Tantalum vacancies compared by outward shift of the neighbours and maximum shift of a host atom

Below are the outward shift of the neighbours and maximum shift of a host atom of 7 tantalum vacancies. All values come from PBE calculations run in GPAW.

```
crystal	crystal structure	defect	mean outward shift of neighbours (Å)	max. shift of a host atom (Å)
TaGaC2	R3m	Ta vacancy, cell of 27 atoms	0.24	0.450
Ta4MnS8	P6_3/mmc	Ta vacancy (site 2 of 2), cell of 25 atoms	0.08	0.191
Ta3NbC4	P4/mmm	Ta vacancy (site 2 of 2), cell of 31 atoms	0.03	0.086
TiTaWC3	Amm2	Ta vacancy (site 1 of 2), cell of 23 atoms	0.01	0.151
Ta3NbO10	Amm2	Ta vacancy (site 1 of 3), cell of 27 atoms	-0.03	0.226
TaNbP2	Imm2	Ta vacancy, cell of 35 atoms	-0.04	0.073
TaNb3P4	Pmm2	Ta vacancy, cell of 31 atoms	-0.04	0.085
```

Crystals with a larger outward shift of the neighbours tend to have a larger maximum shift of a host atom as well, though not in every case. For the Ta vacancy in Ta3NbC4 against the Ta vacancy in Ta3NbO10 it works the other way: the larger outward shift of the neighbours belongs to the Ta vacancy in Ta3NbC4 (0.03 Å against −0.03 Å), but the maximum shift of a host atom of the Ta vacancy in Ta3NbC4 is smaller (0.086 Å against 0.226 Å). Of all the crystals listed, the Ta vacancy in TaGaC2 has the largest maximum shift of a host atom at 0.450 Å, while the Ta vacancy in TaNbP2 has the smallest at 0.073 Å. The 4 crystals that contain niobium have a mean maximum shift of a host atom of 0.117 Å, compared with 0.264 Å for the others.